### The elastic constant C11, transverse speed of sound and shear modulus of crystals of space group I-42d from calculation

I calculated the elastic constant C11, transverse speed of sound and shear modulus of 13 crystals of space group I-42d with PET-MAD-S 1.6, using UPET, and collect the results in the table below.

| crystal | C11 (GPa) | transverse speed of sound (km/s) | shear modulus (GPa) |
|---|---|---|---|
| Ge2SnN4 | 248.97 | 3.7 | 82.73 |
| CuAsN2 | 222.28 | 3.5 | 76.07 |
| AgGaS2 | 84.09 | 2.1 | 19.78 |
| BeSnP2 | 120.21 | 3.5 | 48.74 |
| CdSnSb2 | 59.19 | 1.8 | 19.04 |
| CuSbN2 | 163.10 | 2.6 | 43.70 |
| LiGaSe2 | 52.49 | 2.1 | 18.39 |
| CdSnBi2 | 48.84 | 1.4 | 14.34 |
| In2AsP | 82.93 | 2.3 | 26.90 |
| ScCuTe2 | 56.15 | 1.2 | 7.22 |
| ZnSiSb2 | 82.55 | 2.5 | 30.67 |
| GaCuTe2 | 71.12 | 2.0 | 24.20 |
| CaLa2Se4 | 111.08 | 2.3 | 29.47 |

- The transverse speed of sound ranges from 1.2 km/s for ScCuTe2 to 3.7 km/s for Ge2SnN4.
- I observe a general tendency for the transverse speed of sound to be higher in crystals whose shear modulus is higher, with some exceptions.
- An exception is GaCuTe2: its shear modulus of 24.20 GPa is higher than that of LiGaSe2 (18.39 GPa), but its transverse speed of sound is lower, 2.0 km/s compared with 2.1 km/s.
- The mean transverse speed of sound is 3.3 km/s among the 3 crystals that contain nitrogen and 2.1 km/s among those that do not.